The table lists the densities of states near the Fermi level of 19 crystals that contain palladium, calculated with LDA (VWN) in FLEUR. These calculations were performed on structures previously relaxed with r2SCAN. The mean atomic mass in the table was obtained from the chemical formula and was not a result of the calculations.

| crystal | structure | DOS within 0.2 eV of the Fermi level (states/eV per atom) | mean atomic mass (u) |
|---|---|---|---|
| InAu2Pd | I-4m2 | 0.41 | 153.79 |
| HgPd | P4/mmm | 0.28 | 153.50 |
| Au3PdSn4 | P2/m | 0.33 | 146.52 |
| LaPd2 | P6/mmm | 0.62 | 117.25 |
| PdSb | zinc blende | 0.74 | 114.09 |
| PdSb | P6_3/mmc | 0.67 | 114.09 |
| BaPd5 | P6/mmm | 0.97 | 111.57 |
| SrPd2BiP | I4mm | 0.45 | 108.08 |
| Pd4Mo | I4/m | 0.84 | 104.33 |
| Pd4Se | P-42_1c | 0.48 | 100.93 |
| LaPd2Ge2 | I4/mmm | 0.58 | 99.40 |
| In3Ni2Pd | Cmmm | 0.50 | 94.71 |
| PdRuGe | P4/nmm | 1.30 | 93.37 |
| CuPd2Ge | Heusler | 0.49 | 87.25 |
| Ti2Pd3MoGe3 | Amm2 | 0.78 | 80.98 |
| Pd2Si | P-62m | 0.21 | 80.31 |
| AlCuPd2 | Heusler | 0.42 | 75.84 |
| TiPdGe | P-62m | 0.56 | 75.64 |
| ZrTiPd2Si4 | Pm | 0.31 | 58.03 |

The mean atomic mass and the density of states near the Fermi level did not show any consistent trend with respect to each other in this set. For In3Ni2Pd and PdRuGe, the mean atomic mass was almost equal, 94.71 u versus 93.37 u, while the density of states near the Fermi level was 0.50 states/eV per atom for In3Ni2Pd and 1.30 states/eV per atom for PdRuGe.